# Results for crystals that contain phosphorus: band gaps

In the table below are the band gaps of 8 crystals that contain phosphorus. These values were not taken from elsewhere but calculated by us with PBE in CP2K. Before these calculations, the crystal structures had been relaxed with PBEsol. The column for mean atomic mass is derived from the formulas alone and required no calculation.

```
crystal            mean atomic mass (u)  band gap (eV)
Al2Ga4AsP5 (Pmm2)                    47          1.531
In4BSb2P3 (R3m)                      81          0.000
W3P (I-42m)                         146          0.000
MnNiP (P-62m)                        48          0.000
TaNb2PO10 (P-4)                      40          2.774
CaZn2P2 (P-3m1)                      47          0.853
Al6SbAs3P2 (P31m)                    48          1.700
Lu2BiP (R-3m)                       147          0.000
```

The table suggests that a higher mean atomic mass goes, more often than not, with a smaller band gap. The comparison between Al6SbAs3P2 and CaZn2P2 runs the other way. Although the mean atomic mass of Al6SbAs3P2 is higher, at 48 u against 47 u, its band gap is larger, at 1.700 eV against 0.853 eV.

The calculations do not establish that all of these crystals can be made, and some of them are purely hypothetical.